The table below lists the outward shift of the neighbours and maximum shift of a host atom of 15 tungsten vacancies, all calculated with PBE in GPAW 26.7.0.

```
crystal   crystal structure                                                              defect  mean outward shift of neighbours (Å)  max. shift of a host atom (Å)
Ta7W                  Im-3m                                         W vacancy, cell of 31 atoms                                 -0.11                           0.11
WMo2Ge6                C222                                         W vacancy, cell of 35 atoms                                 -0.06                           0.12
W3MoSi8                Pmmm                           W vacancy (site 2 of 2), cell of 23 atoms                                 -0.06                           0.07
WB2                P6_3/mmc                                         W vacancy, cell of 47 atoms                                 -0.05                           0.10
WSiGe                  I4mm  W vacancy, −1% biaxial strain in the (001) plane, cell of 26 atoms                                 -0.03                           0.10
WSi2                 I4/mmm                                         W vacancy, cell of 26 atoms                                 -0.03                           0.04
WTe2                      –                                  W vacancy, sheet, cell of 35 atoms                                 -0.03                           0.38
W3Si4Ge2               Fmm2                 W vacancy (next to 2 Ge and 8 Si), cell of 26 atoms                                 -0.03                           0.12
WGe2                 I4/mmm                                         W vacancy, cell of 26 atoms                                 -0.02                           0.03
NbW2Mo2                I4mm                           W vacancy (8-fold site), cell of 24 atoms                                 -0.02                           0.03
WMo3N4                P-3m1                                         W vacancy, cell of 31 atoms                                  0.00                           0.11
WSeS                      –                                  W vacancy, sheet, cell of 35 atoms                                  0.03                           0.12
Hf3WC4                 R-3m                                         W vacancy, cell of 31 atoms                                  0.07                           0.09
W2Mo3C5               P-6m2                                         W vacancy, cell of 39 atoms                                  0.09                           0.11
WSiC2                P6_3mc                                         W vacancy, cell of 31 atoms                                  0.17                           0.48
```

For these crystals, the outward shift of the neighbours does not rise or fall in any regular way with the maximum shift of a host atom. Averaged over the 3 crystals that contain carbon, the maximum shift of a host atom is 0.23 Å, compared with 0.11 Å for the remaining crystals.